Listed here are 9 crystals of four elements together with their mean nearest-neighbour distance and degree of spin polarisation near the Fermi level, each obtained from a PBEsol calculation in VASP 6.6.1.

| crystal | structure | mean nearest-neighbour distance (Å) | degree of spin polarisation (%) |
|---|---|---|---|
| SmNiPtSi2 | I4mm | 2.485 | 79.7 |
| LuMnCoSi2 | I-4m2 | 2.404 | 56.3 |
| MnFeCoNi | P2/m | 2.440 | 42.4 |
| Cd6PtRuC2 | P4/mmm | 2.380 | 37.1 |
| RbCeSeO | Pmm2 | 2.545 | 97.8 |
| MnAgPtPb | F-43m | 2.846 | 22.8 |
| VGaGeC | P3m1 | 2.095 | 18.7 |
| TiNbAl3Co3 | P-4m2 | 2.606 | 6.8 |
| HfRuPb2O6 | C2/m | 2.109 | 87.2 |

The degree of spin polarisation near the Fermi level ranges from 6.8 % for TiNbAl3Co3 to 97.8 % for RbCeSeO. Across these crystals, knowing the degree of spin polarisation near the Fermi level says little about the mean nearest-neighbour distance.